We calculated the effective electron mass and band gap of 11 crystals that contain phosphorus with PBEsol, running the calculations in CP2K 2026.2. The table gathers the results. The structures used here were relaxed beforehand with r2SCAN, another method. Note the difference in origin: the mean atomic mass follows from the formula, not from the calculations.

```json
[
  {"crystal": "K2PO3F (Pnma)", "electron mass (mₑ)": 0.535, "band gap (eV)": 4.622, "mean atomic mass (u)": 25},
  {"crystal": "Cs3KP2O6F2 (Pmn2_1)", "electron mass (mₑ)": 0.475, "band gap (eV)": 4.576, "mean atomic mass (u)": 45},
  {"crystal": "CsK3P2O6F2 (Pmn2_1)", "electron mass (mₑ)": 0.524, "band gap (eV)": 4.372, "mean atomic mass (u)": 32},
  {"crystal": "Ba3GaPO7 (P6_3mc)", "electron mass (mₑ)": 0.478, "band gap (eV)": 3.253, "mean atomic mass (u)": 52},
  {"crystal": "SiP12O20 (I23)", "electron mass (mₑ)": 0.948, "band gap (eV)": 3.200, "mean atomic mass (u)": 22},
  {"crystal": "InPO4 (P3_121)", "electron mass (mₑ)": 0.487, "band gap (eV)": 3.073, "mean atomic mass (u)": 35},
  {"crystal": "KPTeH2O3 (Cm)", "electron mass (mₑ)": 0.532, "band gap (eV)": 2.931, "mean atomic mass (u)": 31},
  {"crystal": "Na2Ag7P3 (C2/m)", "electron mass (mₑ)": 0.236, "band gap (eV)": 0.807, "mean atomic mass (u)": 74},
  {"crystal": "AlGa3As3P (Amm2)", "electron mass (mₑ)": 0.064, "band gap (eV)": 0.800, "mean atomic mass (u)": 61},
  {"crystal": "Ag3SnP7 (P2_1/m)", "electron mass (mₑ)": 0.326, "band gap (eV)": 0.450, "mean atomic mass (u)": 60},
  {"crystal": "Ga5AsP3N (Imm2)", "electron mass (mₑ)": 0.064, "band gap (eV)": 0.402, "mean atomic mass (u)": 53}
]
```

As a rough rule, crystals with a larger effective electron mass tend to have a lower mean atomic mass. Not every pair follows this rule. Na2Ag7P3 has a larger effective electron mass than Ga5AsP3N (0.236 mₑ against 0.064 mₑ), yet its mean atomic mass is higher: 74 u against 53 u. A mean effective electron mass of 0.568 mₑ for the 7 crystals that contain oxygen stands against 0.172 mₑ for all the others.